## Volume per atom and density of crystals of space group Pmn2_1, calculated values

The following table gives the volume per atom and density for 13 crystals of space group Pmn2_1. These values come from r2SCAN calculations carried out in VASP 6.6.1. The column of mean atomic mass is determined by the formula, not by the calculations. Such calculations leave open whether each crystal can be prepared. Some of them exist only on paper.

| crystal | volume per atom (Å³) | mean atomic mass (u) | density (g/cm³) |
|---|---|---|---|
| ZrTiSi2 | 16.23 | 48.82 | 4.996 |
| HfIr2MoSi2 | 14.85 | 119.17 | 13.323 |
| SiSn2C | 18.99 | 69.38 | 6.067 |
| NbWO4 | 11.44 | 56.79 | 8.246 |
| CrHO2 | 7.83 | 21.25 | 4.505 |
| In2SbN | 22.52 | 91.35 | 6.735 |
| K3AuSi3Ge | 29.50 | 58.89 | 3.315 |
| FeOF | 10.86 | 30.28 | 4.629 |
| TaIrO4 | 11.42 | 72.86 | 10.590 |
| CdCu2GeS4 | 19.81 | 55.05 | 4.614 |
| Mg2Cu2SnSb | 19.58 | 69.36 | 5.882 |
| SiP2C | 14.83 | 25.51 | 2.857 |
| AgGaS2 | 21.78 | 60.43 | 4.607 |

HfIr2MoSi2 has the highest density in the table, and SiP2C has the lowest density. The mean atomic mass mostly increases together with the density. Compared with K3AuSi3Ge, FeOF has a higher density (4.629 g/cm³ against 3.315 g/cm³) but a lower mean atomic mass (30.28 u against 58.89 u), contrary to the trend. More room per atom makes K3AuSi3Ge the less dense of the two. With 29.50 Å³ per atom against 10.86 Å³ for FeOF, it is less dense despite its heavier atoms. A further exception involves ZrTiSi2 and AgGaS2: ZrTiSi2 has the higher density (4.996 g/cm³ against 4.607 g/cm³ for AgGaS2), while its mean atomic mass (48.82 u) is lower than that of AgGaS2 (60.43 u). Although the atoms of AgGaS2 are heavier on average, its volume per atom of 21.78 Å³, compared with 16.23 Å³ for ZrTiSi2, gives it the lower density.